Films that contain chromium and their calculated net spin moment per atom and mean nearest-neighbour distance

These 9 films that contain chromium are listed with their net spin moment per atom and mean nearest-neighbour distance, which we calculated with PBEsol in the unnamed code.

\begin{tabular}{lrrrr}
\hline
crystal & crystal structure & film & net moment per atom (μB) & mean nearest-neighbour distance (Å) \\
\hline
CrCo2Pd3O6(010) & C2/m & 8.5 Å & 0.35 & 1.90 \\
CrIn2TeO8(010) & Cmmm & 10.3 Å & 0.17 & 1.95 \\
Cr2GaC(10-10) & P6\_3/mmc & 7.4 Å & 0.43 & 2.09 \\
Ti2Cr2Sb3P(10-10) & – & 14 Å, P at the surface & 0.58 & 2.61 \\
MnCrAs2(010) & Pmc2\_1 & 6.1 Å & 1.17 & 2.34 \\
Cr2Te3(11-20) & R-3 & 10.2 Å & 1.20 & 2.63 \\
Ti2Cr2Sb3As(10-10) & – & 14 Å, As at the surface & 0.61 & 2.64 \\
CsCrS2(11-20) & R-3m & 7.3 Å & 0.75 & 2.57 \\
Zr4CrN5(010) & Immm & 9.0 Å & 0.27 & 2.16 \\
\hline
\end{tabular}

A larger net spin moment per atom usually comes with a larger mean nearest-neighbour distance here, with some exceptions. Compare MnCrAs2(010) and Ti2Cr2Sb3P(10-10). The net spin moment per atom of MnCrAs2(010) is larger (1.17 μB against 0.58 μB), but its mean nearest-neighbour distance is smaller (2.34 Å against 2.61 Å). The largest mean nearest-neighbour distance belongs to Ti2Cr2Sb3As(10-10), at 2.64 Å, and the smallest mean nearest-neighbour distance to CrCo2Pd3O6(010), at 1.90 Å.